# Crystals that contain selenium: calculated effective electron mass and longitudinal speed of sound

The effective electron mass and longitudinal speed of sound shown here for 8 crystals that contain selenium were not measured but calculated, with PBE as implemented in VASP.

```
crystal	structure	electron mass (mₑ)	longitudinal speed of sound (km/s)
Mg2SeS	P3m1	0.231	5.254
Mg2TeSe	P4/nmm	0.251	4.628
Mg2TeSe	P4/mmm	0.236	4.725
Zn2Cd2Te3Se	R3m	0.059	3.445
GaInCdSe4	I-4	0.123	3.122
Zn3CdSe2S2	P3m1	0.109	4.359
Cd4TeSeS2	Pm	0.069	3.604
BeCd2TeSe2	P3m1	0.100	3.734
```

- In most cases, a higher longitudinal speed of sound was accompanied by a larger effective electron mass.
- This did not hold for Mg2SeS and Mg2TeSe (P4/nmm). The longitudinal speed of sound of Mg2SeS, 5.254 km/s, exceeded that of Mg2TeSe (P4/nmm), 4.628 km/s, but the effective electron mass of Mg2SeS was smaller, at 0.231 mₑ against 0.251 mₑ.
- Another exception involved Cd4TeSeS2 and GaInCdSe4. Although Cd4TeSeS2 had the higher longitudinal speed of sound, at 3.604 km/s against 3.122 km/s for GaInCdSe4, its effective electron mass of 0.069 mₑ was smaller than the 0.123 mₑ found for GaInCdSe4.

Whether all of these crystals could be prepared was not shown by the calculations, and several existed only in theory.